## Band gap, mean nearest-neighbour distance and ionisation energy of films with (100) faces that contain oxygen

For 6 films with (100) faces that contain oxygen I calculated the band gap, mean nearest-neighbour distance and ionisation energy with PBE+D3(BJ) in CP2K. The results are in the table that follows.

```
crystal	crystal structure	film	band gap (eV)	mean nearest-neighbour distance (Å)	ionisation energy (eV)
AlInO3(100)	C2/m	12.8 Å	2.377	1.8545	6.8
GeO2(100)	rutile	4.4 Å	2.295	1.8446	8.7
Zn3SO2(100)	Imm2	5.2 Å	1.926	1.9841	6.0
GeSnO4(100)	P-42_1m	9.2 Å	1.298	1.9197	8.0
SnO2(100)	rutile	7.2 Å	1.286	2.0597	8.0
LaBiSe2O(100)	P4/nmm	8.2 Å	0.686	2.5409	4.9
```

- Crystals with a larger band gap tend to have a smaller mean nearest-neighbour distance, though not in every case.
- I find that AlInO3(100) and GeO2(100) break the tendency. AlInO3(100) has the larger band gap (2.377 eV to 2.295 eV), while its mean nearest-neighbour distance, 1.8545 Å, is larger than that of GeO2(100), 1.8446 Å.
- Of all entries, AlInO3(100) shows the largest band gap (2.377 eV), while LaBiSe2O(100) shows the smallest band gap (0.686 eV).